### Results for films that contain antimony: minimum direct gap and ionisation energy

Here we look at 10 films that contain antimony. For each one the table gives minimum direct gap and ionisation energy, calculated with WC using SIESTA. Before these calculations, each structure had been relaxed with PBEsol.

```
crystal            crystal structure   film  minimum direct gap (eV)  ionisation energy (eV)
GaIn2SbAs2(11-20)               P3m1  8.6 Å                      1.0                     4.8
CdSbS2Br(010)                   C2/m  3.9 Å                      2.5                     6.2
AlGaSbAs(11-20)                 P3m1  8.4 Å                      1.3                     5.0
ScPdSb(110)             half-Heusler  8.9 Å                      0.2                     3.7
AlGa2Sb2As(010)                 Imm2  8.5 Å                      0.9                     4.6
In3SbAsP(010)                     Cm  8.7 Å                      1.1                     4.8
Ga3Sb2As(100)                   Imm2  8.4 Å                      0.9                     4.6
Ga5SbAs4(11-20)                  R3m  6.1 Å                      0.3                     4.9
ZnSb(010)                       Pbca  7.7 Å                      1.0                     4.5
BiSbSe3(100)                    Pnma  5.8 Å                      1.2                     5.4
```

Compare the columns for minimum direct gap and ionisation energy. Where the minimum direct gap is larger, the ionisation energy is mostly higher too. Not every pair fits. Compare ZnSb(010) (minimum direct gap 1.0 eV, ionisation energy 4.5 eV) with Ga5SbAs4(11-20) (minimum direct gap 0.3 eV, ionisation energy 4.9 eV). The minimum direct gap is larger for ZnSb(010), and yet the ionisation energy is lower. Of all the crystals here, CdSbS2Br(010) has the highest ionisation energy, with 6.2 eV. The lowest ionisation energy is found for ScPdSb(110), with 3.7 eV.